Using SIESTA with RPBE, I calculated the Debye temperature and elastic constant C11 of 8 crystals that contain indium, and these are the values.

| crystal | elastic Debye temperature (K) | C11 (GPa) |
|---|---|---|
| Sc3InN4 (P4/mmm) | 689.5 | 355 |
| ScInO3 (R32) | 486.5 | 255 |
| GaInCu2O4 (P-3m1) | 332.9 | 151 |
| In4AsN3 (P-43m) | 300.4 | 114 |
| In2AsP (P3m1) | 253.3 | 87 |
| In4AsP3 (P-43m) | 274.0 | 80 |
| InAs (Pa-3) | 224.7 | 75 |
| In4Sb3As (P-43m) | 193.7 | 54 |

- Crystals with a higher Debye temperature mostly have a higher elastic constant C11 as well.
- One exception is In4AsP3: its Debye temperature is higher than that of In2AsP (274.0 K against 253.3 K), yet its elastic constant C11 is lower (80 GPa against 87 GPa).
- The highest elastic constant C11 I found is that of Sc3InN4 (355 GPa). The lowest elastic constant C11 is that of In4Sb3As (54 GPa).